### Density and volume per atom of crystals that contain indium from calculation

For this numerical experiment the density and volume per atom of 10 crystals that contain indium were calculated with PBEsol, using VASP 6.6.1, and the results are collected in the following table. The mean atomic mass is included for comparison. It follows from the formula and is not an outcome of the calculations.

| crystal | mean atomic mass (u) | density (g/cm³) | volume per atom (Å³) |
|---|---|---|---|
| InAu4As (F-43m) | 162.94 | 14.1 | 19.222 |
| InMo3 (Fm-3m) | 100.67 | 10.2 | 16.385 |
| Gd2In (P6_3/mmc) | 143.11 | 8.6 | 27.590 |
| LaIn5Rh (P4/mmm) | 116.56 | 8.2 | 23.472 |
| Zr4In5Co2 (P2/m) | 96.08 | 8.1 | 19.682 |
| GaIn3O6 (R-3) | 51.02 | 7.1 | 11.985 |
| In2O3 (C2/m) | 55.53 | 7.0 | 13.226 |
| AlIn3BiAs3 (Amm2) | 100.65 | 5.8 | 29.023 |
| YAlIn2N4 (Pm) | 50.19 | 5.7 | 14.562 |
| Al2GaInAsN3 (Amm2) | 44.43 | 5.1 | 14.407 |

The density of InAu4As, 14.1 g/cm³, is the highest in the set, whereas that of Al2GaInAsN3, 5.1 g/cm³, is the lowest. On the whole, the mean atomic mass is higher where the density is higher, even if not every pair of crystals follows this pattern. Not all crystals follow the trend, as GaIn3O6 and AlIn3BiAs3 show. The density is higher for GaIn3O6 (7.1 g/cm³ versus 5.8 g/cm³), but the mean atomic mass of GaIn3O6, 51.02 u, is lower than that of AlIn3BiAs3, 100.65 u. For AlIn3BiAs3, the mean atomic mass is higher than for GaIn3O6, yet the density is lower. The reason lies in the volume per atom: 29.023 Å³ for AlIn3BiAs3 against 11.985 Å³ for GaIn3O6. Because density is the mean atomic mass divided by this volume, the roomier packing decides the comparison. The comparison of AlIn3BiAs3 with YAlIn2N4 shows that a similar density (5.8 g/cm³ and 5.7 g/cm³) can go along with a distinctly different mean atomic mass (100.65 u and 50.19 u).